We calculate the mean nearest-neighbour distance, band gap and effective hole mass of 10 crystals that contain sulfur with rSCAN in VASP 6.6.1, and the table below gives the results.

| crystal | structure | mean nearest-neighbour distance (Å) | band gap (eV) | hole mass (mₑ) |
|---|---|---|---|---|
| NaLaTi2S6 | Amm2 | 2.427 | 0.33 | 0.587 |
| BeCd2Te2S | I-4m2 | 2.529 | 1.34 | 0.293 |
| Au2S | Pn-3m | 2.285 | 2.44 | 0.487 |
| Ag6SbPS6 | R3 | 2.355 | 1.26 | 0.575 |
| Ag6AsPS6 | R3 | 2.307 | 1.39 | 0.567 |
| ZnS | zinc blende | 2.332 | 2.70 | 0.398 |
| ZrSnSe2S2 | P-4 | 2.464 | 1.35 | 1.520 |
| LiGaSeS | I2_12_12_1 | 2.360 | 3.11 | 0.577 |
| Cs2Na2TeS | P4mm | 3.184 | 2.60 | 1.149 |
| AlGa2InS6 | R3 | 2.396 | 1.39 | 0.642 |

No clear tendency connects mean nearest-neighbour distance and band gap in the table. NaLaTi2S6 gives the smallest band gap we find in this table, 0.33 eV, while LiGaSeS gives the largest band gap, 3.11 eV. The mean nearest-neighbour distance of Ag6AsPS6 is 2.307 Å and that of ZnS is 2.332 Å, almost the same, yet the band gap differs clearly, 1.39 eV against 2.70 eV.